Mean nearest-neighbour distance and band gap of films with (11-20) faces

Here you will find calculated values of the mean nearest-neighbour distance and band gap for 8 films with (11-20) faces. The calculations were done with PBEsol in VASP 6.6.1.

```
crystal          crystal structure                    film  mean nearest-neighbour distance (Å)  band gap (eV)
GaInN2(11-20)                 R-3m                   7.8 Å                               2.0901           0.00
Ta3Nb2C5(11-20)                  –  8 Å, Nb at the surface                               2.1392           0.00
FeCo(11-20)                WC type                   7.3 Å                               2.3198           0.00
CoAg(11-20)                WC type                   9.3 Å                               2.4467           0.00
MgCu3(11-20)                  R-3m                   5.4 Å                               2.4710           0.00
Al6Ni(11-20)                  R-3m                   7.1 Å                               2.5950           0.00
MgPbSe2(11-20)                R-3m                   8.1 Å                               2.6409           1.58
Cd2TeSe(11-20)                P3m1                   8.9 Å                               2.6420           1.52
```

There is a tendency, with some exceptions, for the mean nearest-neighbour distance to be larger in crystals where the band gap is larger. MgPbSe2(11-20) and Cd2TeSe(11-20) go against this tendency. The band gap of MgPbSe2(11-20) (1.58 eV) is larger than that of Cd2TeSe(11-20) (1.52 eV), yet its mean nearest-neighbour distance (2.6409 Å) is smaller than the mean nearest-neighbour distance of Cd2TeSe(11-20) (2.6420 Å). Cd2TeSe(11-20) has the largest mean nearest-neighbour distance in this set, 2.6420 Å, while GaInN2(11-20) has the smallest, 2.0901 Å.